The table lists the refractive index, effective electron mass and volume per atom of 7 crystals that contain barium, as calculated with r2SCAN in the unnamed code.

```
crystal               long-wavelength refractive index  electron mass (mₑ)  volume per atom (Å³)
BaSrCu2S2F2 (P4mm)                               2.238                0.52                17.864
BaSnS2 (P2_1/c)                                  2.506                0.66                29.662
BaTiO3 (P4mm)                                    2.336                0.68                12.985
BaSrTi2O6 (Amm2)                                 2.327                0.72                12.459
BaSrCa2Nb2O9 (P-3m1)                             1.919                0.83                15.713
Ba2CuAgO3 (Cm)                                   2.059                0.84                21.927
BaWS4 (I4_1/a)                                   2.267                1.08                28.857
```

Of all entries, the volume per atom is largest for BaSnS2 (29.662 Å³) and smallest for BaSrTi2O6 (12.459 Å³). Within this set of crystals, the volume per atom shows no evident dependence on the effective electron mass. When the 3 crystals that contain sulfur are taken separately, their mean volume per atom is 25.461 Å³, against 15.771 Å³ for all others. It cannot be concluded from calculations of this kind that all of these crystals can be made. Some exist only on paper.